## Density of states near the Fermi level and lattice parameter b for a set of crystals of space group Immm that contain molybdenum

The table lists the density of states near the Fermi level and lattice parameter b of 6 crystals of space group Immm that contain molybdenum, calculated with PBE in CP2K 2026.2.

| crystal | DOS within 0.2 eV of the Fermi level (states/eV per atom) | b (Å) |
|---|---|---|
| AlMo3 | 0.8 | 4.429 |
| HfMo2N3 | 0.5 | 4.360 |
| Ti2MoN3 | 0.5 | 4.279 |
| Ti3Mo2N5 | 0.4 | 4.237 |
| Pt2Mo | 0.6 | 3.989 |
| Ni2Mo | 0.7 | 3.657 |

Here the lattice parameter b does not follow the density of states near the Fermi level in any clear pattern.